Calculations with MACE-MPA-0, performed in MACE 0.3.16, provide the mean nearest-neighbour distance and density of the 13 crystals of space group C2/m gathered in the following table. The mean atomic mass is not a result of the calculations but follows directly from the chemical formula.

```
crystal	mean nearest-neighbour distance (Å)	density (g/cm³)	mean atomic mass (u)
Ti3SiO8	1.864	4.17	25
Hf2Al2O7	1.818	6.20	48
Pb4Te3Se	3.199	7.86	161
GaAl3N4	1.903	4.17	26
ZnPb5Te6	3.095	7.73	156
Ge3PbTe2Se2	2.879	6.48	105
Zr4CuAg	2.926	7.24	89
CrWB8	1.843	6.62	32
LuGaAg2O4	2.072	7.71	66
LaSc4AlN6	2.165	4.87	36
SrCa5	3.949	1.79	48
MgCd2	3.095	6.31	83
Al5Ga	2.851	3.40	34
```

On the whole, the mean atomic mass is higher where the density is higher, although the trend is not strict. Not every pair follows this pattern. Although CrWB8 has a higher density than SrCa5, 6.62 g/cm³ versus 1.79 g/cm³, its mean atomic mass of 32 u is lower than that of SrCa5, which is 48 u. Comparing SrCa5 with CrWB8, the heavier atoms of SrCa5 would by themselves raise its density. Its volume per atom of 44.5 Å³, however, exceeds the 8.1 Å³ of CrWB8, and since density is the ratio of mass to volume, SrCa5 ends up the less dense. Another exception is found in LuGaAg2O4 and Ge3PbTe2Se2. Here LuGaAg2O4 has the higher density, 7.71 g/cm³ against 6.48 g/cm³ for Ge3PbTe2Se2, while its mean atomic mass of 66 u is lower than that of Ge3PbTe2Se2, which is 105 u. Density is the mean atomic mass divided by the volume per atom, so heavier atoms can be offset by a larger volume. This is what happens for Ge3PbTe2Se2, whose volume per atom is 26.9 Å³, compared with 14.1 Å³ for LuGaAg2O4, making Ge3PbTe2Se2 the less dense crystal.